## The electron affinity and band gap of films that contain antimony

The table below lists the electron affinity and band gap of 15 films that contain antimony, all calculated with PBEsol in SIESTA. All structures had first been relaxed with PBE, and these relaxed structures were then used for the calculations.

| crystal | crystal structure | film | electron affinity (eV) | band gap (eV) |
|---|---|---|---|---|
| SrCd2Sb2(11-20) | P-3m1 | 9.6 Å | 3.14 | 0.740 |
| Al2GaIn2Sb5(100) | Imm2 | 4.5 Å | 3.63 | 1.271 |
| Ga5SbAs4(11-20) | R3m | 4.1 Å | 3.64 | 1.470 |
| AlIn4SbP4(010) | Cm | 8.4 Å | 3.83 | 1.267 |
| KSbO3(11-20) | R-3 | 11.0 Å | 3.85 | 2.203 |
| Al2Ga3SbAs4(010) | Imm2 | 8.3 Å | 3.95 | 0.840 |
| Al4Ga2Sb3As3(100) | – | 8 Å, Sb at the surface | 3.96 | 0.588 |
| AuGe2SbTe5(11-20) | P3m1 | 4.3 Å | 4.06 | 0.277 |
| Ge2BiSbTe5(010) | Cm | 12.3 Å | 4.07 | 0.667 |
| Al5SbAsP3(100) | – | 8 Å, Sb at the surface | 4.11 | 1.164 |
| Al3InSb2P2(010) | Cm | 10.6 Å | 4.24 | 0.793 |
| ZnSiSb2(11-20) | R3m | 4.3 Å | 4.26 | 0.704 |
| GaInSbAs(11-20) | R3m | 6.6 Å | 4.40 | 0.355 |
| Ga5Sb3As2(11-20) | R3m | 6.4 Å | 4.50 | 0.242 |
| Al6Sb2AsP3(100) | C2 | 6.1 Å | 4.87 | 0.349 |

The band gap is largest for KSbO3(11-20), at 2.203 eV, and smallest for Ga5Sb3As2(11-20), at 0.242 eV. On the whole, crystals with a larger electron affinity have a smaller band gap, although the pattern is not perfect.

KSbO3(11-20) and SrCd2Sb2(11-20) are a case where the tendency fails, since KSbO3(11-20) has the larger electron affinity (3.85 eV compared with 3.14 eV) but a band gap that is larger (2.203 eV compared with 0.740 eV). A further exception is found with Al3InSb2P2(010) and Al4Ga2Sb3As3(100). Here Al3InSb2P2(010) has the larger electron affinity (4.24 eV against 3.96 eV), yet its band gap is larger than that of Al4Ga2Sb3As3(100) (0.793 eV against 0.588 eV). With nearly equal electron affinity, 4.06 eV for AuGe2SbTe5(11-20) and 4.11 eV for Al5SbAsP3(100), the two crystals still have a clearly different band gap, 0.277 eV and 1.164 eV.